### Volume per atom, maximum atomic spin moment and formation energy of crystals of space group C2/m

The table below lists volume per atom, maximum atomic spin moment and formation energy for 9 crystals of space group C2/m, calculated with PBE in VASP. The mean atomic masses were worked out from the formulas alone.

```
crystal       mean atomic mass (u)  volume per atom (Å³)  max. spin moment of an atom (μB)  formation energy (eV/atom)
Sr3Ni2Au6Sn3                 137.0                 22.60                              0.00                      -0.499
La3In4Co4                    101.1                 21.80                              1.15                      -0.136
Y2CoSi2                       58.6                 18.85                              0.01                      -0.782
LuSc2CoSi3                    58.3                 17.31                              0.00                      -0.822
CaMn2Ni                       52.2                 16.87                              3.23                       0.143
Ga10Fe9Au2                    75.9                 14.22                              2.28                      -0.142
Fe4Ni2Ge5                     64.0                 12.88                              2.07                      -0.141
Nb6Cr4Fe7C5                   55.3                 11.53                              1.64                      -0.138
Fe7Co                         56.2                 11.47                              2.45                      -0.012
```

There is a tendency for the maximum atomic spin moment to go down as the volume per atom goes up, with some exceptions. The tendency does not hold for CaMn2Ni and Nb6Cr4Fe7C5. Although CaMn2Ni has the larger volume per atom, 16.87 Å³ compared with 11.53 Å³, its maximum atomic spin moment of 3.23 μB is larger than the 1.64 μB of Nb6Cr4Fe7C5. Comparing La3In4Co4 with LuSc2CoSi3 gives one more exception. The maximum atomic spin moment of La3In4Co4 is larger than that of LuSc2CoSi3 (1.15 μB and 0.00 μB), even though La3In4Co4 has the larger volume per atom (21.80 Å³ and 17.31 Å³). Averaged over the 4 crystals that contain iron, the volume per atom is 12.53 Å³. For the rest it is 19.49 Å³.